# Table of volume per atom, elastic constant C33 and elastic constant C11 for crystals of space group R-3m

The table lists 8 crystals of space group R-3m. For each, it gives the volume per atom, elastic constant C33 and elastic constant C11. The values were calculated with PET-MAD-S 1.6 in UPET.

```
crystal   volume per atom (Å³)  C33 (GPa)  C11 (GPa)
CsRbCl2                   39.3      22.28      25.15
InAgCl2                   26.0      44.42      35.68
Zn2TeSe                   21.1     116.63     112.17
Ta2Nb3P5                  16.4     211.46     225.50
Zn2Ag3                    16.2     152.62     123.17
ZnCdC2N4                  11.8     326.26     119.48
TaNb6N7                   10.8     320.07     347.92
Na3Li2F5                  10.5     112.22      90.58
```

The highest elastic constant C33 belonged to ZnCdC2N4. It came to 326.26 GPa. The lowest belonged to CsRbCl2, at 22.28 GPa. A higher elastic constant C33 generally went with a higher elastic constant C11. This was a tendency, not a strict rule. An exception appeared with ZnCdC2N4. Its elastic constant C33 of 326.26 GPa exceeded the 211.46 GPa of Ta2Nb3P5. Its elastic constant C11 of 119.48 GPa was nonetheless lower than that of Ta2Nb3P5, which was 225.50 GPa. ZnCdC2N4 and TaNb6N7 had nearly the same elastic constant C33, 326.26 GPa and 320.07 GPa. Their elastic constant C11 differed clearly: 119.48 GPa against 347.92 GPa.